Below are 11 crystals of two elements. For each one, the table gives elastic constant C13 and transverse speed of sound. The values come from PET-OMAD-S calculations in UPET.

| crystal | C13 (GPa) | transverse speed of sound (km/s) |
|---|---|---|
| Ta2Mo (CdI2 type) | 171 | 2.0 |
| TaN (I4_1md) | 160 | 3.6 |
| Ti4W5 (P-3m1) | 157 | 1.6 |
| NiCu (R-3m) | 111 | 2.8 |
| W3As4 (I4/mmm) | 81 | 2.8 |
| Hf3Be (P6_3/mmc) | 72 | 1.7 |
| SnC (wurtzite) | 53 | 3.4 |
| VAl3 (I4/mmm) | 42 | 4.9 |
| Li2Cd5 (P4/mbm) | 24 | 1.3 |
| LiZn2 (P6/mmm) | 23 | 2.4 |
| SiO2 (P3_121) | 10 | 3.9 |

Knowing the transverse speed of sound of a crystal here does not help to guess its elastic constant C13. The elastic constant C13 ranges from 10 GPa for SiO2 to 171 GPa for Ta2Mo.